The table below lists the effective hole mass, effective electron mass and minimum direct gap of 10 crystals of four elements, calculated with r2SCAN+rVV10 in VASP 6.6.1. The crystal structures were relaxed beforehand with PBE.

| crystal | structure | hole mass (mₑ) | electron mass (mₑ) | minimum direct gap (eV) |
|---|---|---|---|---|
| BeCd2Te2Se | P3m1 | 0.3 | 0.12 | 0.953 |
| Mg3CdTe3S | Pmm2 | 0.6 | 0.21 | 1.948 |
| Mg3TeSeS | P3m1 | 0.5 | 0.23 | 1.926 |
| SrCd4PbO6 | Cmmm | 0.8 | 0.26 | 1.653 |
| KSn2BiO6 | Amm2 | 1.6 | 0.31 | 2.343 |
| LuAlGa2S6 | R3 | 1.2 | 0.41 | 1.594 |
| SrLuCuS3 | Cmcm | 0.7 | 0.58 | 1.742 |
| LaLuAl2O6 | I-42m | 1.1 | 0.69 | 4.321 |
| LaScSb2O6 | R3m | 2.6 | 0.73 | 3.804 |
| NaLuTi2O6 | Amm2 | 1.5 | 1.87 | 3.330 |

On the whole, the effective hole mass is larger where the effective electron mass is larger, though the tendency is not strict. LaLuAl2O6 and KSn2BiO6 run against this tendency. LaLuAl2O6 has the larger effective electron mass of the two (0.69 mₑ against 0.31 mₑ), yet its effective hole mass is smaller (1.1 mₑ against 1.6 mₑ).